# Crystals that contain titanium, with calculated mean nearest-neighbour distance and density

The mean nearest-neighbour distance and density listed here for 13 crystals that contain titanium are calculated values. We obtained them with PET-OMAD-S in UPET. Keep in mind that the mean atomic mass is fixed by the formula alone and is not a calculated result.

```
crystal              mean nearest-neighbour distance (Å)  density (g/cm³)  mean atomic mass (u)
TiTa2Nb2N5 (I4/mmm)                               2.1393             10.8                 66.56
HfTi3Si4 (Pmm2)                                   2.6080              6.0                 54.30
HfTi3Si4 (Pm)                                     2.4912              6.0                 54.30
Ti3GeO8 (Pm)                                      1.8188              3.0                 28.69
TiAl4Mo (C2/m)                                    2.6278              4.6                 41.96
HfTiV4H8 (I-4)                                    1.8084              6.8                 31.30
HfTi (C2)                                         2.8687              9.8                113.18
HfTiO4 (P2_1/m)                                   1.8775              4.4                 48.39
TiPbSe3 (P4mm)                                    2.5172              6.2                 98.40
Ti2AlB6 (R-3m)                                    1.9349              4.1                 20.84
HfTiSe4 (P-4m2)                                   2.5848              6.8                 90.37
ZrTiNb4N6 (C2)                                    2.1435              7.8                 49.56
Ti2GeO6 (C222)                                    1.7689              2.6                 29.37
```

Across the table, a higher density tends to go with a higher mean atomic mass. Compare HfTiV4H8 with HfTi3Si4 (Pmm2). Although HfTiV4H8 has the higher density (6.8 g/cm³, against 6.0 g/cm³), its mean atomic mass of 31.30 u is lower than the 54.30 u of HfTi3Si4 (Pmm2). The lower density of HfTi3Si4 (Pmm2) comes from the space its atoms occupy. Its volume per atom is 15.061 Å³, while for HfTiV4H8 it is 7.599 Å³, and this outweighs the heavier atoms of HfTi3Si4 (Pmm2). Averaging the density over the 3 crystals that contain oxygen gives 3.3 g/cm³. The same average over the other crystals gives 6.9 g/cm³. TiTa2Nb2N5 has the highest density in the table, at 10.8 g/cm³. The lowest density belongs to Ti2GeO6, at 2.6 g/cm³.